### Crystals of two elements: maximum atomic spin moments

Listed: maximum atomic spin moments of 11 crystals of two elements, computed with PBEsol in GPAW. Prior to these calculations, all structures had been relaxed with PBE. The mean atomic mass column is fixed by composition and is not a result of the calculations.

```
crystal             max. spin moment of an atom (μB)  mean atomic mass (u)
Mn4P (Pm-3m)                                   3.910                  50.1
Fe2Pt (CdI2 type)                              2.772                 102.3
FeCo7 (Cmm2)                                   2.524                  58.5
MnAl (P4/mmm)                                  2.277                  41.0
CrN (I4/mmm)                                   2.167                  33.0
CoCu2 (P-3m1)                                  1.601                  62.0
FeAs (Pnma)                                    1.061                  65.4
VO2 (Pnma)                                     1.017                  27.6
FeP (Pnma)                                     0.632                  43.4
NiIr3 (Cu3Au type)                             0.631                 158.8
GaRu3 (P6_3/mmc)                               0.000                  93.2
```

The maximum atomic spin moment ranges from 0.000 μB for GaRu3 to 3.910 μB for Mn4P. Knowing the mean atomic mass of a crystal here says little about its maximum atomic spin moment.